## Crystals that contain ruthenium and their calculated density of states near the Fermi level and volume per atom

Calculated values of the density of states near the Fermi level and volume per atom for 7 crystals that contain ruthenium are summarized below. The calculations used PBE as implemented in the unnamed code. Only the mean atomic mass is not a computed quantity here, as it is determined by the formula.

```
crystal             mean atomic mass (u)  DOS within 0.2 eV of the Fermi level (states/eV per atom)  volume per atom (Å³)
TaRu (CsCl type)                     141                                                      1.553                  16.0
YRu2P2 (I4/mmm)                       71                                                      0.377                  15.8
TiNb3Ru5Mo (Pm)                       93                                                      0.687                  15.5
Ba2RuSnO6 (P4/mmm)                    59                                                      0.327                  13.9
PtIrRu3Si5 (P4mm)                     83                                                      0.377                  13.3
BaSrRu2O6 (Amm2)                      52                                                      0.605                  12.9
RuMoN (I-4m2)                         70                                                      0.817                  11.9
```

- As a rule, though not without exceptions, the crystals with the higher mean atomic masses also show the larger volumes per atom.
- TiNb3Ru5Mo runs against this trend. Its mean atomic mass is higher than that of YRu2P2 (93 u against 71 u), yet its volume per atom is smaller (15.5 Å³ against 15.8 Å³).
- For YRu2P2 and RuMoN, the mean atomic mass is nearly the same, 71 u and 70 u, whereas the volume per atom differs clearly, 15.8 Å³ compared with 11.9 Å³.

With PBE, volumes usually come out slightly larger than measured, so the calculated densities are slightly too low.